We run PBEsol+SOC calculations in VASP 6.6.1 on 6 crystals that contain oxygen and collect their density and volume per atom in the table below. We don't compute the mean atomic mass. It follows directly from the chemical formula.

```
crystal                    density (g/cm³)  mean atomic mass (u)  volume per atom (Å³)
SrO (rock salt)                      5.090                  51.8                16.901
MnO (rock salt)                      5.368                  35.5                10.971
CoO (zinc blende)                    6.051                  37.5                10.282
BaZrO3 (cubic perovskite)            6.237                  55.3                14.726
PbZrO3 (Amm2)                        7.954                  69.3                14.464
PbO (Pbcm)                           9.628                 111.6                19.247
```

PbO has the largest volume per atom in the table, 19.247 Å³, and CoO has the smallest, 10.282 Å³. The table shows a clear tendency. Crystals whose mean atomic mass is higher mostly have a volume per atom that is larger too. Not every pair follows it. PbZrO3 has a mean atomic mass of 69.3 u and SrO one of 51.8 u, but the volume per atom of PbZrO3 is 14.464 Å³, which is smaller than the 16.901 Å³ of SrO.